The table below lists the change in volume per atom and distance to the site's neighbours of 19 point defects in crystals that contain oxygen, all calculated with SevenNet-0 in SevenNet.

| crystal | crystal structure | defect | change in volume (%) | mean distance to neighbours (Å) |
|---|---|---|---|---|
| CeO2 | fluorite | Nd-doped, cell of 24 atoms | 0.953 | 2.44 |
| MgZnW2O8 | P2 | Cl-doped, cell of 24 atoms | 5.178 | 2.42 |
| Ni3TeO6 | R3 | Cl-doped, cell of 40 atoms | 2.485 | 2.33 |
| Sc2AlGaO6 | R3 | Pb-doped, cell of 40 atoms | 1.572 | 2.26 |
| Al3GaO6 | R3 | Cd-doped, cell of 40 atoms | 2.489 | 2.26 |
| MgCdC2O6 | R-3 | Li-doped, cell of 40 atoms | 1.152 | 2.19 |
| Mg2AlGa3O8 | Cm | 6.25% F | 2.510 | 2.18 |
| SrLaCuO4 | I4mm | 12.5% N | 0.821 | 2.17 |
| GeSn3O8 | C2/m | In-doped, cell of 48 atoms | 0.534 | 2.16 |
| HfNb3O8 | Immm | N-doped, cell of 24 atoms | 0.441 | 2.07 |
| BiFeO3 | R3c | Ga-doped, cell of 40 atoms | -0.653 | 2.04 |
| Zn3CdO4 | P3m1 | N-doped, cell of 32 atoms | 0.335 | 2.00 |
| Ta2O5 | Cmmm | W-doped, cell of 28 atoms | 0.125 | 2.00 |
| Ba2TaFeO6 | P4/mmm | 16.7% N | -1.584 | 1.98 |
| ZnAl2O4 | spinel | Li-doped, cell of 28 atoms | -0.130 | 1.98 |
| MgZn2O3 | P3m1 | Ga-doped, cell of 24 atoms | 1.555 | 1.92 |
| RuO2 | P4_2/mnm | N-doped, cell of 24 atoms | 0.552 | 1.91 |
| YAlO3 | P3m1 | 4.76% N | 0.550 | 1.82 |
| TiO2 | C222_1 | H-doped, cell of 36 atoms | -0.386 | 1.80 |

There is a general tendency in the table for a larger change in volume per atom to go along with a larger distance to the site's neighbours. Compare YAlO3 with 4.76% N and Ga-doped BiFeO3: the change in volume per atom is larger for YAlO3 with 4.76% N (0.550 %, against -0.653 %), while the distance to the site's neighbours is smaller (1.82 Å, against 2.04 Å). A further exception appears with Mg2AlGa3O8 with 6.25% F and Nd-doped CeO2. The change in volume per atom of Mg2AlGa3O8 with 6.25% F is larger, at 2.510 % compared with 0.953 % for Nd-doped CeO2, but its distance to the site's neighbours, 2.18 Å, is smaller than that of Nd-doped CeO2, which is 2.44 Å. If we separate the 4 crystals that contain magnesium from the rest, the mean change in volume per atom comes to 2.599 % for that group and 0.540 % for the others. The change in volume per atom ranges from -1.584 % for Ba2TaFeO6 with 16.7% N up to 5.178 % for Cl-doped MgZnW2O8.